For 13 crystals that contain oxygen, the bulk modulus and minimum optical phonon frequency were calculated with rigid-ion Morse using LAMMPS, and the results are gathered in the following table.

| crystal | structure | bulk modulus (GPa) | min. optical phonon at Γ (cm⁻¹) |
|---|---|---|---|
| Si2SnO6 | C2 | 21.94 | 101.16 |
| MgO | P6_3/mmc | 134.39 | 258.61 |
| SrTiO3 | cubic perovskite | 169.02 | 169.30 |
| SnSiO4 | P-3m1 | 92.03 | -218.18 |
| CaMgTi2O6 | Imm2 | 185.90 | 81.65 |
| MgZnO2 | Pmc2_1 | 133.62 | 96.36 |
| Ba3ZrSn2O9 | P-3m1 | 161.34 | 105.90 |
| CaTiO3 | cubic perovskite | 177.96 | 129.46 |
| CaZn5O6 | R3 | 129.13 | 108.86 |
| ZrGeO4 | P2_12_12 | 257.98 | 95.89 |
| BaTiO3 | cubic perovskite | 162.83 | 191.67 |
| MgTiO3 | cubic perovskite | 172.43 | -167.83 |
| SiGe2SnO8 | Imm2 | 262.59 | 117.68 |

In this table, the minimum optical phonon frequency and the bulk modulus do not appear to be related in any clear way. Within this set, SiGe2SnO8 has the highest bulk modulus, at 262.59 GPa, whereas Si2SnO6 has the lowest bulk modulus, at 21.94 GPa. Imaginary phonon frequencies appear in the table as negative numbers. Their occurrence signals that the structure in this particular form is not stable. The calculations do not indicate whether every crystal listed here can be made, and some of them are so far known only on paper.